Below are effective electron mass and band gap for 13 crystals of space group Pm that contain tellurium. The values were computed with PBEsol, using VASP.

```
crystal          electron mass (mₑ)  band gap (eV)
Mg8TeSeS6                     0.233            1.9
Mg7ZnCd2Te10                  0.139            1.5
Mg5Zn3Cd2Te10                 0.119            1.3
Zn6WTeN8                      0.321            1.1
Mg3ZnCd4Te5Se3                0.103            0.9
Mg2Zn2Te3Se                   0.108            0.7
Zn5HgTe6                      0.061            0.7
Zn2Pb2TeSe3                   0.218            0.6
MgCd2HgTe4                    0.060            0.6
Mg2Zn2Te3S                    0.124            0.5
Zn3PbTe2Se2                   0.341            0.5
Mg6Cd2Hg2TeSeS8               0.162            0.5
Cd10Te8SeS                    0.052            0.3
```

For these crystals, band gap and effective electron mass are not related in any evident way.